### Computed defect formation energy, outward shift of the neighbours and maximum shift of a host atom for a set of point defects in crystals that contain cadmium

The defect formation energy, outward shift of the neighbours and maximum shift of a host atom given here for 6 point defects in crystals that contain cadmium were obtained by calculation, with LDA as the method and Quantum ESPRESSO 7.5 as the code.

```
crystal,crystal structure,defect,defect formation energy (eV),mean outward shift of neighbours (Å),max. shift of a host atom (Å)
MgZn4CdO6,P3m1,"Zn vacancy (site 3 of 4), cell of 35 atoms",5.8,0.230,0.262
MgZn3Cd2O6,P3m1,"Cd vacancy (site 2 of 2), cell of 35 atoms",4.7,0.005,0.207
Zn3CdO4,P3m1,"O vacancy (site 3 of 4), cell of 31 atoms",2.1,-0.175,0.298
CaCdSn,P-62m,"Sn vacancy (next to 6 Ca and 3 Cd), cell of 26 atoms",1.9,-0.095,0.212
Cd2SeS,Pmn2_1,"S-on-Se antisite, cell of 32 atoms",-0.3,-0.088,0.090
ZnCdO2,P-4m2,"Zn-on-Cd antisite, cell of 32 atoms",-1.0,-0.184,0.184
```

The highest defect formation energy in this set belongs to the Zn vacancy in MgZn4CdO6 (5.8 eV), and the lowest defect formation energy belongs to the Zn-on-Cd antisite in ZnCdO2 (-1.0 eV). The two properties tend to move together: where the defect formation energy is higher, the outward shift of the neighbours is usually larger too. The comparison between the O vacancy in Zn3CdO4 and the S-on-Se antisite in Cd2SeS departs from this pattern, since the O vacancy in Zn3CdO4 has the higher defect formation energy, 2.1 eV against -0.3 eV, while its outward shift of the neighbours is smaller, -0.175 Å against -0.088 Å. Here the defects carry no charge, and their energies are stated relative to exchanging atoms with the pure elements.